For 9 crystals that contain beryllium, the volume per atom and density were calculated with PBE using the unnamed plane-wave code, and the results are given below. The column for the mean atomic mass is derived from the chemical formula of each crystal.

```
crystal  structure  volume per atom (Å³)  mean atomic mass (u)  density (g/cm³)
ZnBe2O3     P6/mmm                 15.68                 21.90             2.32
Mg2BeS3       P6mm                 17.46                 25.63             2.44
BeB2N         Cmmm                  7.47                 11.16             2.48
BeSe3           P1                 25.46                 61.48             4.01
Be2Se3       P-4m2                 20.53                 50.99             4.12
BeSe4       P4/mmm                 23.15                 64.98             4.66
BeSe2         Pa-3                 17.46                 55.65             5.29
Be2Tl       I4/mcm                 15.70                 74.13             7.84
BeAu2S2     P4/mmm                 18.54                 93.41             8.37
```

The density ranges from 2.32 g/cm³ for ZnBe2O3 to 8.37 g/cm³ for BeAu2S2. Crystals with a higher mean atomic mass tend to have a higher density as well.

An exception to this tendency is ZnBe2O3: its mean atomic mass is higher than that of BeB2N (21.90 u against 11.16 u), yet its density is lower (2.32 g/cm³ against 2.48 g/cm³). The lower density of ZnBe2O3 compared with BeB2N is explained by its volume per atom, 15.68 Å³ against 7.47 Å³, which outweighs its heavier atoms.